Results for crystals of space group I4/mmm: Fermi velocity, density of states near the Fermi level and volume per atom

The table below holds the Fermi velocity, density of states near the Fermi level and volume per atom of 9 crystals of space group I4/mmm, obtained from PBEsol calculations performed in GPAW 26.7.0. Mean atomic masses follow from the composition and are not outputs of the calculations.

```
crystal  mean Fermi velocity (×10⁵ m/s)  DOS within 0.2 eV of the Fermi level (states/eV per atom)  volume per atom (Å³)  mean atomic mass (u)
TaRe2                             6.386                                                        0.7                  15.5                 184.5
Hf2Zn                             3.892                                                        0.7                  19.1                 140.8
Rh2IrSn                           2.190                                                        1.2                  15.1                 129.2
TaNi3                             4.352                                                        0.4                  11.9                  89.3
Sc3Pb                             1.772                                                        1.4                  22.8                  85.5
TiGe2                             4.339                                                        0.9                  15.7                  64.4
LaC2                              7.459                                                        0.3                  16.5                  54.3
Mn2Al                             2.264                                                        0.8                  11.3                  45.6
VSi2                              4.955                                                        0.4                  12.6                  35.7
```

In most cases, the Fermi velocity is lower where the density of states near the Fermi level is higher. Compared with TaNi3, TaRe2 has a higher density of states near the Fermi level, 0.7 states/eV per atom against 0.4 states/eV per atom, and nevertheless a higher Fermi velocity, 6.386 ×10⁵ m/s against 4.352 ×10⁵ m/s. The density of states near the Fermi level spans from 0.3 states/eV per atom for LaC2 to 1.4 states/eV per atom for Sc3Pb.